We calculate the maximum zone-centre phonon frequency without LO shift, Young's modulus and formation energy of 11 crystals that contain vanadium with PET-OMat-S in UPET 0.3.1, and the table below gives the results. The formula alone gives the mean atomic mass, so this column is not a calculated result.

```json
[
  {"crystal": "V8N5", "structure": "Cmmm", "max. phonon at Γ, no LO shift (cm⁻¹)": 698, "mean atomic mass (u)": 37, "Young's modulus (GPa)": 300.95, "formation energy (eV/atom)": -0.96},
  {"crystal": "Zr3VN", "structure": "Cmcm", "max. phonon at Γ, no LO shift (cm⁻¹)": 497, "mean atomic mass (u)": 68, "Young's modulus (GPa)": 134.16, "formation energy (eV/atom)": -0.65},
  {"crystal": "VW2N3", "structure": "Amm2", "max. phonon at Γ, no LO shift (cm⁻¹)": 610, "mean atomic mass (u)": 77, "Young's modulus (GPa)": 453.45, "formation energy (eV/atom)": -0.59},
  {"crystal": "Ti2VSi3", "structure": "Amm2", "max. phonon at Γ, no LO shift (cm⁻¹)": 392, "mean atomic mass (u)": 38, "Young's modulus (GPa)": 185.68, "formation energy (eV/atom)": -0.49},
  {"crystal": "TaNbVSi6", "structure": "P2", "max. phonon at Γ, no LO shift (cm⁻¹)": 417, "mean atomic mass (u)": 55, "Young's modulus (GPa)": 305.52, "formation energy (eV/atom)": -0.48},
  {"crystal": "VPt2Si", "structure": "P2_1/m", "max. phonon at Γ, no LO shift (cm⁻¹)": 390, "mean atomic mass (u)": 117, "Young's modulus (GPa)": 113.61, "formation energy (eV/atom)": -0.44},
  {"crystal": "Nb2VMoSi8", "structure": "P4/mmm", "max. phonon at Γ, no LO shift (cm⁻¹)": 389, "mean atomic mass (u)": 46, "Young's modulus (GPa)": 291.68, "formation energy (eV/atom)": -0.43},
  {"crystal": "V2MnCuSe7", "structure": "C2", "max. phonon at Γ, no LO shift (cm⁻¹)": 296, "mean atomic mass (u)": 70, "Young's modulus (GPa)": 26.31, "formation energy (eV/atom)": -0.33},
  {"crystal": "VNiSiGe", "structure": "Pmn2_1", "max. phonon at Γ, no LO shift (cm⁻¹)": 335, "mean atomic mass (u)": 53, "Young's modulus (GPa)": 116.84, "formation energy (eV/atom)": -0.17},
  {"crystal": "VBC", "structure": "P-6m2", "max. phonon at Γ, no LO shift (cm⁻¹)": 1029, "mean atomic mass (u)": 25, "Young's modulus (GPa)": 251.23, "formation energy (eV/atom)": -0.17},
  {"crystal": "Nb5V2", "structure": "C2/m", "max. phonon at Γ, no LO shift (cm⁻¹)": 210, "mean atomic mass (u)": 81, "Young's modulus (GPa)": 47.20, "formation energy (eV/atom)": 0.06}
]
```

Sorting the rows by maximum zone-centre phonon frequency without LO shift shows that the Young's modulus mostly grows along with it, so a higher maximum zone-centre phonon frequency without LO shift tends to mean a higher Young's modulus. The tendency does not hold for Zr3VN and Nb2VMoSi8. Although Zr3VN has the higher maximum zone-centre phonon frequency without LO shift of the two, 497 cm⁻¹ against 389 cm⁻¹, its Young's modulus of 134.16 GPa is lower than the 291.68 GPa of Nb2VMoSi8. The mean Young's modulus comes to 296.19 GPa for the 3 crystals that contain nitrogen and to 167.26 GPa for the others. The maximum zone-centre phonon frequency without LO shift of VPt2Si is 390 cm⁻¹ and that of Nb2VMoSi8 is 389 cm⁻¹, almost the same, yet the Young's modulus differs clearly, 113.61 GPa against 291.68 GPa.